Density and volume per atom of crystals that contain silicon

This table holds density and volume per atom for 11 crystals that contain silicon. The calculations used vdW-DF-cx as implemented in SIESTA. The mean atomic mass was not computed. It is taken from each formula.

\begin{tabular}{lrrrr}
\hline
crystal & structure & density (g/cm³) & volume per atom (Å³) & mean atomic mass (u) \\
\hline
Ti2CoPtSi4 & Pm & 6.74 & 14.24 & 57.8 \\
IrSi & Pnma & 12.80 & 14.29 & 110.2 \\
ZrPtSi & Pnma & 10.68 & 16.29 & 104.8 \\
Sc2Si & P6\_3/mmc & 3.49 & 18.73 & 39.3 \\
Zr10AlSi6Sn & P-31m & 6.04 & 18.73 & 68.1 \\
LaFeSi & P4/nmm & 6.39 & 19.29 & 74.3 \\
LaSi2 & I4\_1/amd & 5.03 & 21.46 & 65.0 \\
SiGe & P-3m1 & 3.80 & 21.98 & 50.4 \\
SrSi2 & I4\_1/amd & 3.52 & 22.59 & 47.9 \\
SiGe2Sn & P-4m2 & 4.74 & 25.57 & 73.0 \\
SiSe2 & Ibam & 3.68 & 27.96 & 62.0 \\
\hline
\end{tabular}

- Of all crystals here, SiSe2 has the largest volume per atom (27.96 Å³) and Ti2CoPtSi4 the smallest volume per atom (14.24 Å³).
- A larger volume per atom tends to go with a lower density.
- SiGe2Sn is an exception. Its volume per atom is larger than that of Sc2Si (25.57 Å³ against 18.73 Å³), but its density is higher (4.74 g/cm³ against 3.49 g/cm³).
- SiGe2Sn is denser than Sc2Si even with a larger volume per atom. Its atoms weigh 73.0 u on average, against 39.3 u for Sc2Si. Density is the mean atomic mass over the volume per atom, so the heavier atoms decide it.
- With 14.24 Å³ and 14.29 Å³, Ti2CoPtSi4 and IrSi are nearly equal in volume per atom. Their density is not: 6.74 g/cm³ versus 12.80 g/cm³.